Calculated band gap and volume per atom for crystals that contain bismuth

Below are the band gap and volume per atom of 9 crystals that contain bismuth, all calculated with r2SCAN+D4 in the unnamed code.

```
crystal,structure,band gap (eV),volume per atom (Å³)
InBiTe3,C2/m,0.00,33.5
Ga4CdBi4S,R3m,0.00,30.3
GaIn3BiAs3,Amm2,0.00,29.1
Ag4Bi4Se7S,R3m,0.55,24.2
SrBiIO2,Cmcm,3.32,23.0
Bi2SCl2O,P-4m2,1.60,21.7
Bi2TeO2,I4/mmm,0.17,20.1
Bi2SeO2,I4/mmm,0.87,18.4
SrBi2O6,P-31m,1.80,15.8
```

There is a tendency for a larger band gap to come with a smaller volume per atom. Compare SrBiIO2 with Bi2SeO2. The band gap of SrBiIO2 is larger (3.32 eV against 0.87 eV), and still its volume per atom of 23.0 Å³ is larger than that of Bi2SeO2, which is 18.4 Å³. Taking the 5 crystals that contain oxygen, the mean band gap is 1.55 eV, against 0.14 eV for the rest.